Mean nearest-neighbour distance, bulk modulus, longitudinal speed of sound and transverse speed of sound across crystals that contain lithium

So we have 14 crystals that contain lithium. For each, the table shows the mean nearest-neighbour distance, bulk modulus, longitudinal speed of sound and transverse speed of sound, calculated with PET-OMAD-S. The code was UPET.

```
crystal            mean nearest-neighbour distance (Å)  bulk modulus (GPa)  longitudinal speed of sound (km/s)  transverse speed of sound (km/s)
SrLi3 (Fm-3m)                                   3.3578               12.48                               3.011                               0.9
KLiHgTe2 (I-4m2)                                3.0283               20.21                               2.303                               1.1
NaLi5Sb2 (P3m1)                                 2.7564               25.93                               4.164                               2.6
Li2HgSnSe3S (Cm)                                2.4617               34.40                               3.186                               1.6
Li2YSbSe4 (P2/m)                                2.7991               40.78                               3.866                               2.3
Li2Ga2SeS3 (Cm)                                 2.2746               40.84                               4.354                               2.3
LiAg3Br4 (Pm-3m)                                2.8232               44.17                               3.124                               1.3
Li3HF2 (C2/c)                                   1.9957               57.33                               7.934                               5.1
LiZn2 (P6/mmm)                                  2.5456               60.46                               4.362                               2.4
LiNbO3 (Cmcm)                                   1.8957               73.20                               5.495                               2.7
LiPd (WC type)                                  2.6065               91.91                               4.576                               2.4
Li2NbBiO6 (R-3)                                 1.9714              118.55                               5.914                               3.4
Na2LiCo3O6 (C2/m)                               1.9880              142.17                               7.279                               4.3
LiNi3H4 (Pm-3m)                                 1.8267              178.12                               6.939                               3.9
```

Now compare the mean nearest-neighbour distance with the longitudinal speed of sound. A larger mean nearest-neighbour distance mostly comes with a lower longitudinal speed of sound. But look at Li3HF2 and LiNbO3. Li3HF2 has the larger mean nearest-neighbour distance, 1.9957 Å against 1.8957 Å. Yet its longitudinal speed of sound is higher: 7.934 km/s against 5.495 km/s. For the mean nearest-neighbour distance, the two ends are SrLi3 at 3.3578 Å and LiNi3H4 at 1.8267 Å.

These results say nothing about whether the crystals can be made. Some of them have only been proposed on paper.